**Change in volume per atom and distance to the site's neighbours of point defects in crystals that contain gallium**

Below are 14 point defects in crystals that contain gallium. For each, change in volume per atom and distance to the site's neighbours were calculated with GFN1-xTB, using tblite.

```
crystal,crystal structure,defect,change in volume (%),mean distance to neighbours (Å)
Ga6SbAs5,R3,"Ge-doped, cell of 24 atoms",0.6,2.63
Ga2AsP,Cm,"25% Se, −0.75% biaxial strain in the (11-20) plane",3.6,2.57
AlGa2As3,Imm2,"Bi-doped, +0.75% biaxial strain in the (001) plane, cell of 30 atoms",2.7,2.64
Ga8As7P,Pm,6.25% Sn,1.0,2.67
Al2Ga3As2P3,Cm,16.7% Mg,0.3,2.50
GaAs,Cmc2_1,"Sn-doped, +1% biaxial strain in the (10-10) plane, cell of 32 atoms",1.2,2.70
AlGa5As6,Cm,6.67% Sn,1.3,2.68
Al2Ga2As3P,P-4m2,"Ge-doped, +0.5% biaxial strain in the (001) plane, cell of 32 atoms",0.4,2.62
Ga3AsP2,Cm,5.56% Hg,1.2,2.64
AlGa2In3P6,P3m1,"Si-doped, cell of 36 atoms",-0.1,2.30
GaAlAs2,R3m,"P-doped, cell of 28 atoms",-0.4,2.39
Al2GaAs3,P3m1,"Si-doped, cell of 48 atoms",0.5,2.37
AlGa3In2P6,Cm,25% Cd,1.1,2.64
GaAlP2,Pmn2_1,"25% Cd, +1.5% biaxial strain in the (001) plane",3.0,2.67
```

Where the change in volume per atom is larger, the distance to the site's neighbours is mostly larger too. Ga2AsP with 25% Se and Ga8As7P with 6.25% Sn break the trend. The change in volume per atom is larger for Ga2AsP with 25% Se (3.6 %) than for Ga8As7P with 6.25% Sn (1.0 %). The distance to the site's neighbours is smaller for Ga2AsP with 25% Se (2.57 Å) than for Ga8As7P with 6.25% Sn (2.67 Å). The change in volume per atom is largest for Ga2AsP with 25% Se (3.6 %) and smallest for P-doped GaAlAs2 (-0.4 %).